# Debye temperature, elastic constant C44, minimum optical phonon frequency and lattice parameter a for a set of crystals of space group P3m1

The following table summarises the Debye temperature, elastic constant C44, minimum optical phonon frequency and lattice parameter a of 8 crystals of space group P3m1, each calculated with Stillinger-Weber as implemented in LAMMPS.

| crystal | elastic Debye temperature (K) | C44 (GPa) | min. optical phonon at Γ (cm⁻¹) | a (Å) |
|---|---|---|---|---|
| Cd6TeSeS4 | 281.74 | 31.7 | 37 | 4.2125 |
| Cd2TeS | 235.40 | 25.6 | 72 | 4.3346 |
| ZnCd2HgTe4 | 177.92 | 15.7 | 31 | 4.5083 |
| Zn4Hg2Te3Se3 | 204.30 | 20.2 | 25 | 4.2186 |
| Zn2HgTe3 | 178.38 | 15.0 | 37 | 4.3926 |
| Zn2HgTeSe2 | 212.71 | 18.5 | 41 | 4.1950 |
| Zn5CdTe5S | 221.69 | 21.5 | 29 | 4.2548 |
| CdHgS2 | 258.07 | 29.4 | 74 | 4.1336 |

In most cases, a larger lattice parameter a goes together with a lower Debye temperature. A comparison of Cd2TeS with Zn4Hg2Te3Se3 runs against this tendency: Cd2TeS has a larger lattice parameter a (4.3346 Å against 4.2186 Å), and yet its Debye temperature, 235.40 K, is higher than the 204.30 K of Zn4Hg2Te3Se3.